The table below lists the formation energy and mean nearest-neighbour distance of 8 crystals that contain yttrium, all calculated with rev-vdW-DF2 in CP2K 2026.2.

| crystal | formation energy (eV/atom) | mean nearest-neighbour distance (Å) |
|---|---|---|
| BaYSe2F (P4/mmm) | −2.624 | 2.7034 |
| YScN2 (P4/mmm) | −2.014 | 2.3528 |
| YSc2Al2N5 (C2/m) | −1.699 | 2.1384 |
| Y2Pt2SbAs (R3m) | −1.139 | 2.7846 |
| YTaSe4 (P-6m2) | −0.914 | 2.7411 |
| YNbTe2Se2 (P-6m2) | −0.804 | 2.8392 |
| YAgSi (P-62m) | −0.619 | 2.7820 |
| CaYH2N (P-6m2) | −0.378 | 2.2492 |

In this table, knowing the mean nearest-neighbour distance of a crystal said little about its formation energy. Of the crystals in the table, YNbTe2Se2 had the largest mean nearest-neighbour distance (2.8392 Å) and YSc2Al2N5 the smallest mean nearest-neighbour distance (2.1384 Å).